Computed values for sheets that contain titanium: work function, density of states near the Fermi level, energy above the bulk and layer spacing

This table lists the work function, density of states near the Fermi level, energy above the bulk and layer spacing of 7 sheets that contain titanium. All values were calculated with LDA in CP2K.

```
crystal       form  work function (eV)  DOS within 0.2 eV of the Fermi level (states/eV per atom)  energy above the bulk (J/m²)  layer spacing (Å)
TiSnSe4   2 layers                 5.8                                                       0.23                          0.23               5.94
Ti2Te2C   3 layers                 4.6                                                       0.95                          0.28               6.45
ZrTiPTe2  2 layers                 5.3                                                       0.45                          0.29               9.49
TiSe2     2 layers                 5.5                                                       0.28                          0.31               5.90
TiTe2     3 layers                 5.1                                                       0.47                          0.35               6.48
TiS2      4 layers                 5.9                                                       0.21                          0.40               5.46
TiMoS4    2 layers                 6.3                                                       0.55                          0.43               5.76
```

- A rough rule holds in this set. A larger work function tends to come with a smaller layer spacing. Treat it as a tendency only.
- Not every pair follows the trend. For ZrTiPTe2 the work function is 5.3 eV and the layer spacing is 9.49 Å. For Ti2Te2C they are 4.6 eV and 6.45 Å. So ZrTiPTe2 has the larger work function, but its layer spacing is larger.
- In this set, TiMoS4 has the largest work function: 6.3 eV. Ti2Te2C lies at the other end, with 4.6 eV.
- In this table, 3 crystals contain tellurium. Their mean work function is 5.0 eV. The remaining crystals average 5.9 eV.